Calculated distance to the site's neighbours, maximum atomic spin moment and change in volume per atom for point defects in crystals that contain nitrogen

Here we turn to 11 point defects in crystals that contain nitrogen. Their distance to the site's neighbours, maximum atomic spin moment and change in volume per atom, as calculated with r2SCAN in VASP 6.6.1, are listed in the table that follows.

| crystal | crystal structure | defect | mean distance to neighbours (Å) | max. spin moment of an atom (μB) | change in volume (%) |
|---|---|---|---|---|---|
| Si3Ge3N8 | C2 | Bi-doped, cell of 28 atoms | 2.1699 | 0.20 | 6.260 |
| SiGe2Sn3N8 | Pm | 6.25% C | 1.9373 | 0.42 | 0.949 |
| Ta3NbN4O4 | Cm | 12.5% C | 1.9972 | 0.31 | 0.964 |
| Y6ScAlN8 | C2/m | 12.5% C | 2.4026 | 0.32 | 2.370 |
| NaNO3 | R-3c | 16.7% F | 2.1218 | 0.33 | 4.978 |
| Ti3CrN4 | P4/mmm | S-doped, cell of 32 atoms | 2.3186 | 2.83 | 3.956 |
| MgTiN2 | Pnma | 25% V | 1.9894 | 0.79 | -1.388 |
| Si2SnN4 | P2_1/m | B-doped, cell of 28 atoms | 1.6294 | 0.26 | -2.143 |
| Al5GaN6 | P31m | Si-doped, cell of 36 atoms | 2.2494 | 0.22 | 4.911 |
| Si3Ge2SnN8 | Pm | Cr-doped, cell of 28 atoms | 1.8498 | 1.90 | 0.438 |
| GeSnN2 | Ima2 | Al-doped, cell of 32 atoms | 1.9224 | 0.22 | -0.649 |

Of the crystals in the table, Bi-doped Si3Ge3N8 has the largest change in volume per atom, 6.260 %, and B-doped Si2SnN4 the smallest, -2.143 %. We can see a general tendency here: where the change in volume per atom is larger, the distance to the site's neighbours is mostly larger as well. The tendency does not hold for Bi-doped Si3Ge3N8 and Y6ScAlN8 with 12.5% C. With a larger change in volume per atom (6.260 % against 2.370 %), Bi-doped Si3Ge3N8 still has a smaller distance to the site's neighbours (2.1699 Å against 2.4026 Å). The 4 crystals that contain tin have a mean change in volume per atom of -0.351 %, while the remaining ones average 3.150 %.